This table collects calculated densities of states near the Fermi level for 10 crystals of space group P4/mmm. The method throughout is PBEsol, and the program is CP2K. The mean atomic mass is given from the formula of each crystal. No calculation of the structure enters it.

| crystal | mean atomic mass (u) | DOS within 0.2 eV of the Fermi level (states/eV per atom) |
|---|---|---|
| Pb2BiAsO6 | 79.4 | 0.171 |
| VPb2BiO6 | 77.0 | 0.167 |
| NbSnPb2O6 | 72.2 | 0.327 |
| TiWN2 | 64.9 | 0.495 |
| ZrHfMo2N4 | 64.7 | 0.633 |
| Mn3Zn4Fe | 60.3 | 0.630 |
| LaTi2BiO6 | 54.0 | 0.577 |
| Sr2TiTaO6 | 50.0 | 0.202 |
| Al2NiCu | 44.1 | 0.226 |
| Zn3BN3 | 35.6 | 0.066 |

Knowing the mean atomic mass of a crystal here tells one little about its density of states near the Fermi level. The density of states near the Fermi level ranges from 0.066 states/eV per atom for Zn3BN3 to 0.633 states/eV per atom for ZrHfMo2N4. The calculations say nothing about whether each of these crystals can actually be made, and some of them exist only on paper.